We calculated the maximum zone-centre phonon frequency without LO shift, formation energy, lattice parameter a and minimum optical phonon frequency for 12 crystals of space group P3m1 that contain phosphorus and collected the results in the table below. The method was PBEsol, and the program was SIESTA 5.4.2.

| crystal | max. phonon at Γ, no LO shift (cm⁻¹) | formation energy (eV/atom) | a (Å) | min. optical phonon at Γ (cm⁻¹) |
|---|---|---|---|---|
| AlGaPN | 536 | -0.5864 | 3.474 | 111 |
| Al3BiSbP | 416 | -0.1045 | 4.253 | 37 |
| Zn2PI | 358 | -0.2801 | 4.048 | 52 |
| In3SbP2 | 312 | -0.1047 | 4.321 | 34 |
| B2PN | 989 | -0.4730 | 2.886 | 266 |
| In2SbP | 295 | -0.0780 | 4.394 | 36 |
| AlGa2SbP2 | 402 | -0.2826 | 4.028 | 52 |
| Al3As2P | 431 | -0.4924 | 3.981 | 67 |
| GaInP2 | 353 | -0.2546 | 4.013 | 59 |
| Al3AsP2 | 439 | -0.5267 | 3.935 | 75 |
| AlGaSbP | 420 | -0.1811 | 4.113 | 50 |
| Al2PN | 638 | -0.7783 | 3.473 | 139 |

Of all the crystals, In2SbP had the largest lattice parameter a (4.394 Å), while B2PN had the smallest (2.886 Å). As a rule, a larger lattice parameter a went along with a lower minimum optical phonon frequency in this table. The rule was a tendency, and it had exceptions. The trend breaks for In2SbP and In3SbP2. Although the lattice parameter a of In2SbP is larger (4.394 Å, compared with 4.321 Å for In3SbP2), the minimum optical phonon frequency of In2SbP is higher (36 cm⁻¹, compared with 34 cm⁻¹). Among the crystals, 3 contain nitrogen. Their mean lattice parameter a was 3.278 Å, while the others had a mean lattice parameter a of 4.121 Å.